Results for crystals that contain selenium: effective hole mass and effective electron mass

For 8 crystals that contain selenium, I calculated the effective hole mass and effective electron mass with LDA, using VASP 6.6.1. The values are collected below. Before these calculations, the structures were relaxed with a different method, PBE+D3(BJ). For clarity, the mean atomic mass is derived from the formula and is not a calculated result.

| crystal | structure | hole mass (mₑ) | electron mass (mₑ) | mean atomic mass (u) |
|---|---|---|---|---|
| PtSn2SeS5 | P3m1 | 1.061 | 0.354 | 75 |
| MoSe2 | R3m | 0.876 | 0.537 | 85 |
| CdSe5 | Pmn2_1 | 0.692 | 0.643 | 85 |
| Hf3SeS5 | P31m | 0.548 | 0.497 | 86 |
| SnSeS | P2_1/m | 0.479 | 0.287 | 77 |
| Al2Ga9InSe12 | P31m | 0.214 | 0.105 | 73 |
| GaSe | P6_3mc | 0.163 | 0.087 | 74 |
| AlGaIn2TeSe3 | Cm | 0.160 | 0.095 | 86 |

At the upper end of the effective hole mass values is PtSn2SeS5 with 1.061 mₑ. At the lower end is AlGaIn2TeSe3 with 0.160 mₑ. The effective electron mass and the effective hole mass broadly rise together. Crystals with a larger effective electron mass mostly also have a larger effective hole mass. Compare CdSe5 with PtSn2SeS5. The effective electron mass is 0.643 mₑ for CdSe5 and 0.354 mₑ for PtSn2SeS5, so it is larger for CdSe5, yet the effective hole mass of CdSe5, 0.692 mₑ, is smaller than the 1.061 mₑ of PtSn2SeS5. Averaged over the 3 crystals that contain gallium, the effective hole mass is 0.179 mₑ. For the rest of the table the mean is 0.731 mₑ.

These results say nothing about whether all the crystals can be made, and a number of them are purely hypothetical.